### Calculated gap between filled and empty levels, change in volume per atom and distance to the site's neighbours of point defects in crystals that contain silicon

Set: 6 point defects in crystals that contain silicon. Quantities: gap between filled and empty levels, change in volume per atom and distance to the site's neighbours. Source: optPBE-vdW calculations in VASP.

| crystal | crystal structure | defect | gap between filled and empty levels (eV) | change in volume (%) | mean distance to neighbours (Å) |
|---|---|---|---|---|---|
| Si3N4 | P31c | Pt-doped, cell of 28 atoms | 0.53 | 3.1 | 2.02 |
| CaSiO3 | cubic perovskite | Bi-doped, cell of 40 atoms | 0.00 | 9.3 | 2.07 |
| MgCu2SiS4 | Pmn2_1 | Sb-doped, cell of 32 atoms | 0.02 | 3.6 | 2.55 |
| Si | Ia-3 | 6.25% Bi | 0.00 | 5.6 | 2.75 |
| SiS2 | CdI2 type | V-doped, cell of 27 atoms | 0.00 | 0.4 | 2.39 |
| SiO2 | I-42d | 6.25% Fe | 0.80 | 0.5 | 1.80 |

A larger distance to the site's neighbours usually goes with a smaller gap between filled and empty levels in this table. The trend fails for Sb-doped MgCu2SiS4 against Bi-doped CaSiO3. Distance to the site's neighbours: 2.55 Å and 2.07 Å. Gap between filled and empty levels: 0.02 eV and 0.00 eV. The gap between filled and empty levels of Sb-doped MgCu2SiS4 is larger despite the larger distance to the site's neighbours.